This table collects calculated change in volume per atom, distance to the site's neighbours and density of states near the Fermi level for 13 point defects in crystals that contain rhodium, obtained with r2SCAN as implemented in VASP 6.6.1.

```
crystal     crystal structure                      defect  change in volume (%)  mean distance to neighbours (Å)  DOS within 0.4 eV of the Fermi level (states/eV per atom)
ThGaRh                  P-62m                    16.7% Zr                 -2.67                            3.043                                                       0.63
LiAl2Rh               Heusler  Si-doped, cell of 32 atoms                 -0.67                            2.532                                                       0.34
Ca3Rh4Sn13              Pm-3n  Al-doped, cell of 40 atoms                 -0.38                            3.292                                                       0.36
Rh                        fcc                     3.7% Fe                 -0.28                            2.668                                                       1.31
Zr2Rh                  I4/mcm  Fe-doped, cell of 24 atoms                 -0.27                            2.750                                                       1.13
LaIn5Rh                P4/mmm  Hg-doped, cell of 28 atoms                 -0.25                            3.324                                                       0.34
TiRh2W                 P4/mmm                    12.5% Mo                 -0.15                            2.760                                                       0.81
Co7Rh3                   P3m1                    4.76% Fe                  0.23                            2.538                                                       0.95
Ti2Rh                  I4/mmm                      10% Nb                  1.00                            2.912                                                       0.56
BaRh2As2               I4/mmm                      25% Pt                  1.04                            2.502                                                       0.73
YRh2              cubic Laves                      25% La                  1.71                            3.181                                                       0.65
Al5Rh4Ir                 P4/m  Hg-doped, cell of 30 atoms                  2.06                            2.690                                                       0.23
Rh2As            antifluorite                    12.5% Sb                  2.08                            2.565                                                       0.38
```

Among these crystals, the largest distance to the site's neighbours belongs to Hg-doped LaIn5Rh, at 3.324 Å, and the smallest to BaRh2As2 with 25% Pt, at 2.502 Å. Sorting the entries by distance to the site's neighbours gives no recognizable pattern in the density of states near the Fermi level. A close match in distance to the site's neighbours does not mean a close match in density of states near the Fermi level: Co7Rh3 with 4.76% Fe and Rh2As with 12.5% Sb have 2.538 Å and 2.565 Å, but 0.95 states/eV per atom and 0.38 states/eV per atom.